We consider here 8 sheets that contain oxygen, whose ionisation energy, minimum direct gap and electron affinity were computed with PBE+D3 in GPAW and are listed in the table that follows. The crystal structures had previously been relaxed with PBE+D3(BJ).

```
crystal           form  ionisation energy (eV)  minimum direct gap (eV)  electron affinity (eV)
CuAuO4F2      2 layers                    6.99                    1.026                    5.97
Hg2SiO4       2 layers                    6.70                    2.990                    3.96
AlHO2         3 layers                    5.73                    4.492                    1.23
As2O3     single layer                    5.70                    4.347                    1.46
Li2TeO3       2 layers                    5.40                    3.617                    2.07
SnO           3 layers                    4.11                    1.834                    3.67
MgZnH4O4  single layer                    3.89                    2.553                    1.39
SnPbO2        4 layers                    3.43                    1.620                    2.66
```

In most cases, the crystal with the larger minimum direct gap of a given pair is the one with the smaller electron affinity. The tendency does not hold for Hg2SiO4 and SnPbO2. Although the minimum direct gap of Hg2SiO4 is larger (2.990 eV as against 1.620 eV), its electron affinity of 3.96 eV is larger than the 2.66 eV of SnPbO2. No crystal in the table exceeds CuAuO4F2 in electron affinity (5.97 eV), and none falls below AlHO2 (1.23 eV).